Crystals of space group Pm: densities of states near the Fermi level

Below are the densities of states near the Fermi level of 9 crystals of space group Pm. They were calculated, not measured. The method was PBEsol, and the program was FLEUR. The mean atomic mass was taken from the formula. The calculations do not affect it.

```
crystal     DOS within 0.2 eV of the Fermi level (states/eV per atom)  mean atomic mass (u)
LiAg5Sn2                                                        0.259                    98
Fe2CoNiB4                                                       0.522                    34
Ni2PdPtSi4                                                      0.257                    66
LiAg5Pb2                                                        0.271                   120
Ta2NiPtSi4                                                      0.505                    91
In2CuSn                                                         0.363                   103
LiAg5Ge2                                                        0.270                    86
Ti3MoSi3Ge                                                      0.579                    50
AuPt                                                            0.820                   196
```

Sorted by density of states near the Fermi level, the table starts with Ni2PdPtSi4 at 0.257 states/eV per atom. It ends with AuPt at 0.820 states/eV per atom. No clear tendency links the mean atomic mass to the density of states near the Fermi level here. In the series LiAg5Ge2 0.270 states/eV per atom, LiAg5Sn2 0.259 states/eV per atom, LiAg5Pb2 0.271 states/eV per atom, one element moves down its group. The density of states near the Fermi level does not change in one direction throughout.